Calculated mean nearest-neighbour distance and minimum optical phonon frequency for crystals of space group P4/mmm

Here we list mean nearest-neighbour distance and minimum optical phonon frequency for 9 crystals of space group P4/mmm. The calculations used SevenNet-0 and were run in SevenNet.

```
crystal	mean nearest-neighbour distance (Å)	min. optical phonon at Γ (cm⁻¹)
Ca2IrSnO6	2.162	-247
Sc2SnPbO6	2.202	-226
NiRuGe2	2.621	-60
Sr2NbSnO6	2.222	37
HfTa2NbMo4	2.812	41
Al2CuPt	2.650	67
Zn3BN3	1.771	70
Fe2Co3Ni5	2.431	84
CoNiSi4	2.323	103
```

The highest minimum optical phonon frequency belongs to CoNiSi4 (103 cm⁻¹). The lowest minimum optical phonon frequency belongs to Ca2IrSnO6 (−247 cm⁻¹). The minimum optical phonon frequency does not follow the mean nearest-neighbour distance in any clear way in these data. The mean nearest-neighbour distance is almost equal for Sc2SnPbO6 and Sr2NbSnO6, at 2.202 Å and 2.222 Å. The minimum optical phonon frequency is not: −226 cm⁻¹ for Sc2SnPbO6, 37 cm⁻¹ for Sr2NbSnO6. The 3 crystals that contain tin have a mean minimum optical phonon frequency of −145 cm⁻¹. The others have a mean of 51 cm⁻¹.

Read negative phonon frequencies as imaginary ones. They mean that the structure is not stable in the form listed.